**Results for crystals that contain titanium: mean nearest-neighbour distance and density**

For 13 crystals that contain titanium, the mean nearest-neighbour distance and density were calculated in VASP 6.6.1 at the PBE+SOC level and are listed in the table. The mean atomic mass is not a calculated result. It follows from the formula.

<table>
<tr><th>crystal</th><th>mean nearest-neighbour distance (Å)</th><th>density (g/cm³)</th><th>mean atomic mass (u)</th></tr>
<tr><td>TiIr3 (I4/mmm)</td><td>2.744</td><td>17.690</td><td>156</td></tr>
<tr><td>TiW3 (Ama2)</td><td>2.597</td><td>15.366</td><td>150</td></tr>
<tr><td>TiRh3 (Cu3Au type)</td><td>2.719</td><td>10.416</td><td>89</td></tr>
<tr><td>TiRu3 (I4/mmm)</td><td>2.700</td><td>10.226</td><td>88</td></tr>
<tr><td>TiRu (CsCl type)</td><td>2.668</td><td>8.458</td><td>74</td></tr>
<tr><td>PbTiO3 (cubic perovskite)</td><td>2.144</td><td>8.101</td><td>61</td></tr>
<tr><td>TiGa3 (I4/mmm)</td><td>2.688</td><td>6.701</td><td>64</td></tr>
<tr><td>BaTiO3 (cubic perovskite)</td><td>2.185</td><td>5.894</td><td>47</td></tr>
<tr><td>TiN (rock salt)</td><td>2.126</td><td>5.347</td><td>31</td></tr>
<tr><td>SrTiO3 (cubic perovskite)</td><td>2.135</td><td>4.967</td><td>37</td></tr>
<tr><td>TiB2 (P6/mmm)</td><td>1.961</td><td>4.489</td><td>23</td></tr>
<tr><td>CaTiO3 (cubic perovskite)</td><td>2.104</td><td>3.844</td><td>27</td></tr>
<tr><td>TiAl3 (I4/mmm)</td><td>2.719</td><td>3.358</td><td>32</td></tr>
</table>

The density and the mean atomic mass tend to rise together: where the density is higher, the mean atomic mass is usually higher. Compare TiB2 and TiAl3: the density of TiB2 is higher (4.489 g/cm³ against 3.358 g/cm³), while its mean atomic mass of 23 u is lower than the 32 u of TiAl3. The lower density of TiAl3 comes from the space its atoms occupy. Its volume per atom is 15.926 Å³, compared with 8.569 Å³ for TiB2, and this outweighs its heavier atoms. In the series CaTiO3 3.844 g/cm³, SrTiO3 4.967 g/cm³, BaTiO3 5.894 g/cm³, each step down the group gives a higher density. At the two ends of the density range are TiIr3, with 17.690 g/cm³, and TiAl3, with 3.358 g/cm³.